**Volume per atom and density in crystals with the half-Heusler structure that contain silicon**

The volume per atom and density shown here were calculated for 6 crystals with the half-Heusler structure that contain silicon with Quantum ESPRESSO at the WC level. The mean atomic mass needs no calculation, since it follows from each formula.

| crystal | volume per atom (Å³) | density (g/cm³) | mean atomic mass (u) |
|---|---|---|---|
| VCoSi | 12.92 | 5.91 | 46.0 |
| VRuSi | 15.16 | 6.57 | 60.0 |
| CoMoSi | 13.91 | 7.28 | 61.0 |
| HfCoSi | 15.77 | 9.32 | 88.5 |
| VIrSi | 15.45 | 9.72 | 90.4 |
| VPtSi | 15.99 | 9.49 | 91.4 |

At 15.99 Å³, the volume per atom of VPtSi is the largest in the table. At 12.92 Å³, that of VCoSi is the smallest. Crystals with larger volumes per atom mostly have higher mean atomic masses as well. The trend does not always hold. VRuSi has a larger volume per atom than CoMoSi (15.16 Å³ against 13.91 Å³), yet its mean atomic mass is lower: 60.0 u compared with 61.0 u. The 3 crystals that contain cobalt have a mean volume per atom of 14.20 Å³, the others one of 15.53 Å³.